# Crystals that contain barium, with calculated minimum optical phonon frequency, Young's modulus, maximum zone-centre phonon frequency without LO shift and elastic constant C44

The table below lists minimum optical phonon frequency, Young's modulus, maximum zone-centre phonon frequency without LO shift and elastic constant C44 for 8 crystals that contain barium, calculated with PET-OMAD-S in UPET 0.3.1.

| crystal | min. optical phonon at Γ (cm⁻¹) | Young's modulus (GPa) | max. phonon at Γ, no LO shift (cm⁻¹) | C44 (GPa) |
|---|---|---|---|---|
| BaAgSb (P6_3/mmc) | 55 | 65.29 | 147.5 | 24 |
| Ba2RuH6 (Fm-3m) | 98 | 51.80 | 1722.4 | 17 |
| Ba3Sc2S6 (I4/mmm) | 43 | 61.91 | 397.9 | 18 |
| Ba2Hf2P3Cl3 (P-6m2) | 12 | 14.32 | 314.5 | 2 |
| BaAlSi (P-6m2) | 98 | 84.92 | 403.8 | 35 |
| BaSrAlGa3 (P3m1) | 61 | 65.18 | 286.1 | 23 |
| Ba2Cu2SbP (P-6m2) | 66 | 71.06 | 214.6 | 30 |
| Ba2InPO6 (P4/mmm) | -617 | 185.96 | 1033.0 | 70 |

The Young's modulus ranges from 14.32 GPa for Ba2Hf2P3Cl3 to 185.96 GPa for Ba2InPO6. Every crystal occupies the same position whether the table is ordered by Young's modulus or by elastic constant C44. Any negative value among the phonon frequencies below stands for an imaginary frequency. It follows that the structure is not stable in this arrangement.